I calculated the effective electron mass, band gap and effective hole mass for 9 crystals that contain sulfur with PBEsol+D3, using GPAW, and put the results in the table below. Structural relaxation was done separately, with PBEsol, before any of these values were calculated. The values for mean atomic mass follow from the formula alone and weren't calculated.

| crystal | structure | mean atomic mass (u) | electron mass (mₑ) | band gap (eV) | hole mass (mₑ) |
|---|---|---|---|---|---|
| CdSe4S | Pmn2_1 | 76.7 | 0.523 | 0.662 | 0.536 |
| Mg3ZnS2O2 | Cmmm | 29.3 | 0.353 | 2.169 | 1.179 |
| Zn3PbSe2S2 | Cmm2 | 78.2 | 0.270 | 0.678 | 0.713 |
| In2SeS | Pmn2_1 | 85.2 | 0.218 | 0.529 | 0.288 |
| MgZn2S3 | P3m1 | 41.9 | 0.185 | 2.243 | 0.436 |
| CdZnS2 | P3m1 | 60.5 | 0.143 | 1.270 | 0.419 |
| Zn3Cd3SeS5 | P3m1 | 64.4 | 0.125 | 1.116 | 0.336 |
| Zn2CdHgS4 | Pm | 71.5 | 0.104 | 0.786 | 0.261 |
| Zn2CdHgSe2S2 | Pm | 83.2 | 0.061 | 0.390 | 0.145 |

Broadly, the crystals with a larger band gap are the ones with a lower mean atomic mass, though there are exceptions. Zn3PbSe2S2 doesn't fit that tendency. Its band gap is larger than that of CdSe4S (0.678 eV against 0.662 eV), yet its mean atomic mass is higher (78.2 u against 76.7 u). Taking the 5 crystals that contain selenium as one group, their mean band gap is 0.675 eV, while the other crystals average 1.617 eV. At the top end for band gap is MgZn2S3 with 2.243 eV. At the bottom is Zn2CdHgSe2S2 with 0.390 eV.